Below are 9 point defects in crystals that contain oxygen with their maximum gap near the Fermi level and distance to the site's neighbours. All values come from LDA calculations run in VASP 6.6.1.

| crystal | crystal structure | defect | max. gap near the Fermi level (eV) | mean distance to neighbours (Å) |
|---|---|---|---|---|
| SrTiO3 | cubic perovskite | Ni-doped, cell of 40 atoms | 0.42 | 1.874 |
| Sr3Ca2O5 | C2/m | Sc-doped, cell of 30 atoms | 3.12 | 2.211 |
| TiO2 | I4/mmm | 12.5% Cl | 1.19 | 2.335 |
| Mg2ZnO3 | P-3m1 | 12.5% Al | 2.61 | 1.957 |
| MgZnO2 | P3m1 | 12.5% N | 0.79 | 1.980 |
| AlCuO2 | R-3m | Zn-doped, cell of 28 atoms | 1.18 | 1.964 |
| Mg3ZnO4 | R-3m | 16.7% Al | 2.90 | 1.957 |
| CsZnBP2O8 | P-1 | Ge-doped, cell of 26 atoms | 4.76 | 1.744 |
| Li2TaNbO6 | R3 | W-doped, cell of 40 atoms | 2.79 | 1.932 |

No clear trend connects the distance to the site's neighbours with the maximum gap near the Fermi level here. Ge-doped CsZnBP2O8 has the largest maximum gap near the Fermi level, at 4.76 eV. Ni-doped SrTiO3 has the smallest, at 0.42 eV.